**Calculated band gap and ionisation energy across films with (110) faces**

The table lists the band gap and ionisation energy of 10 films with (110) faces, which we calculate with optB88-vdW in SIESTA. We take the crystal structures as relaxed with PBE and do not relax them again.

```json
[
  {"crystal": "SiGeO4(110)", "crystal structure": "C222_1", "film": "15.2 Å", "band gap (eV)": 4.025, "ionisation energy (eV)": 8.40},
  {"crystal": "SiO2(110)", "crystal structure": "I-4", "film": "18.8 Å", "band gap (eV)": 3.887, "ionisation energy (eV)": 8.30},
  {"crystal": "YNbO4(110)", "crystal structure": "C2/c", "film": "14.4 Å", "band gap (eV)": 3.451, "ionisation energy (eV)": 5.60},
  {"crystal": "SiC(110)", "crystal structure": "zinc blende", "film": "9.3 Å, H-capped", "band gap (eV)": 2.193, "ionisation energy (eV)": 5.34},
  {"crystal": "In2AsP(110)", "crystal structure": "I-42d", "film": "4.3 Å", "band gap (eV)": 1.744, "ionisation energy (eV)": 5.29},
  {"crystal": "HgTe(110)", "crystal structure": "zinc blende", "film": "7.1 Å", "band gap (eV)": 1.006, "ionisation energy (eV)": 5.14},
  {"crystal": "ScAuGe(110)", "crystal structure": "half-Heusler", "film": "4.4 Å", "band gap (eV)": 0.403, "ionisation energy (eV)": 4.08},
  {"crystal": "TiPtSi(110)", "crystal structure": "half-Heusler", "film": "10.4 Å", "band gap (eV)": 0.161, "ionisation energy (eV)": 4.06},
  {"crystal": "MgHfN2(110)", "crystal structure": "I-42d", "film": "8.6 Å", "band gap (eV)": 1.327, "ionisation energy (eV)": 3.88},
  {"crystal": "Ca3BN3(110)", "crystal structure": "P4/mmm", "film": "5.1 Å", "band gap (eV)": 1.078, "ionisation energy (eV)": 2.76}
]
```

Crystals with a higher ionisation energy mostly have a larger band gap as well. An exception is HgTe(110), whose ionisation energy of 5.14 eV is higher than that of MgHfN2(110) (3.88 eV), while its band gap, 1.006 eV, is smaller than that of MgHfN2(110), 1.327 eV. A similar exception appears for ScAuGe(110) and Ca3BN3(110): the ionisation energy of ScAuGe(110) is higher than that of Ca3BN3(110) (4.08 eV against 2.76 eV), but the band gap of ScAuGe(110) is smaller (0.403 eV against 1.078 eV). The ionisation energy reaches its maximum for SiGeO4(110) (8.40 eV) and its minimum for Ca3BN3(110) (2.76 eV). Averaged over the 3 crystals that contain oxygen, the ionisation energy comes to 7.43 eV, against 4.36 eV for the rest.